Here we collect calculated formation energy and minimum direct gap for 12 crystals of space group P3m1. The calculations used PBEsol and were run in VASP 6.6.1.

\begin{tabular}{lrr}
\hline
crystal & formation energy (eV/atom) & minimum direct gap (eV) \\
\hline
Zn5CdO6 & -1.39 & 0.149 \\
Ga3In2BN6 & -0.23 & 0.652 \\
SiPbP2 & 0.06 & 0.871 \\
ZnBePbSe3 & -0.48 & 0.911 \\
B3Sb2P & 0.24 & 0.941 \\
LaYGa2O6 & -2.44 & 1.440 \\
YAgTe2 & -0.88 & 1.502 \\
Sr2PH & -0.79 & 1.535 \\
LaYIn2O6 & -2.51 & 1.623 \\
Y3AlN4 & -1.47 & 2.065 \\
LaYAl2O6 & -2.88 & 2.840 \\
HfSi2SnO8 & -2.45 & 3.047 \\
\hline
\end{tabular}

The minimum direct gap ranges from 0.149 eV for Zn5CdO6 to 3.047 eV for HfSi2SnO8. The formation energy and the minimum direct gap tend to move in opposite directions here: a higher formation energy usually comes with a smaller minimum direct gap.

The trend does not hold for B3Sb2P and Zn5CdO6. The formation energy is 0.24 eV/atom for B3Sb2P and −1.39 eV/atom for Zn5CdO6, while the minimum direct gap is 0.941 eV and 0.149 eV respectively, so the minimum direct gap of B3Sb2P is larger. Compare LaYGa2O6 and HfSi2SnO8. Their formation energies are almost equal, −2.44 eV/atom and −2.45 eV/atom, while the minimum direct gap is 1.440 eV for LaYGa2O6 and 3.047 eV for HfSi2SnO8. Down the group, the minimum direct gap shows no steady trend: LaYAl2O6 2.840 eV, LaYGa2O6 1.440 eV, LaYIn2O6 1.623 eV.